## The change in volume per atom, distance to the site's neighbours and substitution energy of hafnium-doped crystals that contain nitrogen

Here we summarize PET-OMAD-S calculations in UPET 0.3.1 of the change in volume per atom, distance to the site's neighbours and substitution energy for 10 hafnium-doped crystals that contain nitrogen.

```
crystal    crystal structure                      defect  change in volume (%)  mean distance to neighbours (Å)  substitution energy (eV)
Ti3CN2                 P-3m1  Hf-doped, cell of 24 atoms                  2.21                             2.19                     0.284
TiNb3N4                 Imm2  Hf-doped, cell of 32 atoms                  1.31                             2.23                     0.229
Ti2CN                   R-3m  Hf-doped, cell of 28 atoms                  1.94                             2.18                     0.205
TiTaCN                P4/mmm  Hf-doped, cell of 32 atoms                  1.30                             2.22                     0.174
ZrTi2N3                P-3m1  Hf-doped, cell of 24 atoms                 -0.25                             2.21                    -0.024
CaN2                  I4/mmm  Hf-doped, cell of 24 atoms                 -1.28                             2.39                    -0.237
TaN                  WC type  Hf-doped, cell of 36 atoms                  0.48                             2.25                    -0.595
Ta2NbN3                  R32  Hf-doped, cell of 24 atoms                  0.74                             2.25                    -0.617
Y2Sc2AlN5                R3m  Hf-doped, cell of 30 atoms                 -1.66                             2.23                    -1.114
YSc2N3                 P-3m1  Hf-doped, cell of 36 atoms                 -1.37                             2.23                    -1.169
```

The substitution energy and the change in volume per atom tend to move in the same direction here, so crystals with a higher substitution energy generally have a larger change in volume per atom. The trend does not hold for Hf-doped ZrTi2N3 and Hf-doped Ta2NbN3. With -0.024 eV against -0.617 eV, Hf-doped ZrTi2N3 has the higher substitution energy, and still its change in volume per atom, at -0.25 %, is smaller than that of Hf-doped Ta2NbN3, at 0.74 %.

In this table, Hf-doped Ti3CN2 has the highest substitution energy, at 0.284 eV, and Hf-doped YSc2N3 the lowest, at -1.169 eV. The mean substitution energy is 0.174 eV for the 5 crystals that contain titanium and -0.746 eV for all others.

All defects here are neutral. Their energies refer to atoms exchanged with the pure elements.